This table contains 11 point defects in crystals that contain nickel. Their distance to the site's neighbours and density of states near the Fermi level were not taken from experiment but calculated with PBEsol in the unnamed code.

| crystal | crystal structure | defect | mean distance to neighbours (Å) | DOS within 0.4 eV of the Fermi level (states/eV per atom) |
|---|---|---|---|---|
| ScNi2 | cubic Laves | Ca-doped, cell of 24 atoms | 2.909 | 0.792 |
| Ti4NiRu5 | P4/mmm | 20% Fe | 2.701 | 0.639 |
| NiPd | C2/m | 8.33% Ag | 2.674 | 1.413 |
| Al2Ni3 | P4/mmm | Co-doped, cell of 40 atoms | 2.591 | 0.674 |
| FeCo3Ni3Pt | P-4m2 | Mn-doped, cell of 32 atoms | 2.560 | 1.111 |
| Al3CoNi2 | P-3m1 | Sn-doped, cell of 36 atoms | 2.553 | 0.578 |
| NiGe | Pnma | 12.5% Fe | 2.534 | 0.365 |
| Co2NiS4 | spinel | Sn-doped, cell of 28 atoms | 2.493 | 0.583 |
| Co3NiSi8 | Cmmm | Au-doped, cell of 24 atoms | 2.490 | 0.204 |
| HfNi2Si2 | I4/mmm | Sn-doped, cell of 25 atoms | 2.448 | 0.554 |
| In2Ni3Se2 | R-3m | Al-doped, cell of 28 atoms | 2.420 | 0.464 |

In general, a higher density of states near the Fermi level goes with a larger distance to the site's neighbours in this table, although the relation does not hold for every pair. One deviation is found for Mn-doped FeCo3Ni3Pt and Ti4NiRu5 with 20% Fe. The density of states near the Fermi level is 1.111 states/eV per atom for Mn-doped FeCo3Ni3Pt and 0.639 states/eV per atom for Ti4NiRu5 with 20% Fe, while the distance to the site's neighbours is 2.560 Å and 2.701 Å, so the distance to the site's neighbours of Mn-doped FeCo3Ni3Pt is smaller despite its higher density of states near the Fermi level. At the upper end of the range of density of states near the Fermi level lies NiPd with 8.33% Ag with 1.413 states/eV per atom. At the lower end lies Au-doped Co3NiSi8 with 0.204 states/eV per atom.